This table lists the volume per atom and band gap of 11 crystals that contain barium. The values were calculated with HSE06 in the unnamed code. Unlike the other values, the mean atomic mass is not a result of the calculations. It is taken from the formula.

| crystal | volume per atom (Å³) | band gap (eV) | mean atomic mass (u) |
|---|---|---|---|
| BaNaTi2O6 (P4/mmm) | 12.04 | 0.000 | 35.20 |
| BaMnF6 (Fm-3m) | 21.10 | 5.683 | 38.28 |
| Ba2GaFe3O8 (P3) | 16.46 | 3.116 | 45.71 |
| BaGa2O4 (P6_322) | 16.01 | 4.797 | 48.68 |
| BaZrO3 (cubic perovskite) | 14.73 | 4.716 | 55.31 |
| BaSr3O4 (Pm-3m) | 18.23 | 3.915 | 58.02 |
| Ba2ZrO4 (I4/mmm) | 16.81 | 4.620 | 61.41 |
| BaSrCu2Ge6 (Amm2) | 20.72 | 0.000 | 78.78 |
| BaAl2AuGe (I4mm) | 22.33 | 0.000 | 92.18 |
| BaGe2 (CdI2 type) | 27.81 | 0.000 | 94.20 |
| BaPb2 (CdI2 type) | 37.87 | 0.000 | 183.91 |

Among these crystals, the volume per atom is largest for BaPb2, with 37.87 Å³. It is smallest for BaNaTi2O6, with 12.04 Å³. The volume per atom and the mean atomic mass seem to rise together. There may be exceptions to this. One exception can be seen when BaMnF6 is compared with BaZrO3. BaMnF6 has the larger volume per atom, 21.10 Å³ against 14.73 Å³. But its mean atomic mass is lower, 38.28 u against 55.31 u. I split the table into two groups. The 6 crystals that contain oxygen have a mean volume per atom of 15.71 Å³. For the rest, the mean is 25.97 Å³.